We ran PBE+D3(BJ) in the unnamed plane-wave code on 6 crystals that contain phosphorus. What came out is the volume per atom and net spin moment per atom you see in the table.

| crystal | structure | volume per atom (Å³) | net moment per atom (μB) |
|---|---|---|---|
| VBiP2Br2 | Pm | 23.74 | 0.0 |
| MgTiP2Te6 | C2 | 27.92 | 0.1 |
| MgTiP2Se6 | C2 | 22.52 | 0.1 |
| VPSe2S2 | P3m1 | 18.38 | 0.1 |
| MgTiP2S6 | C2 | 19.54 | 0.2 |
| NiPS3 | C2/m | 17.75 | 0.4 |

Put the net spin moment per atom next to the volume per atom. Mostly, when one goes up, the other goes down. The trend isn't perfect. Compare MgTiP2Te6 with VBiP2Br2. Net spin moment per atom: 0.1 μB and 0.0 μB. Volume per atom: 27.92 Å³ and 23.74 Å³. So MgTiP2Te6 has the larger net spin moment per atom, but its volume per atom is larger. The net spin moment per atom runs from 0.0 μB for VBiP2Br2 up to 0.4 μB for NiPS3. Now group them. Crystals that contain sulfur: 3 of them, mean net spin moment per atom 0.2 μB. All the others: mean net spin moment per atom 0.1 μB.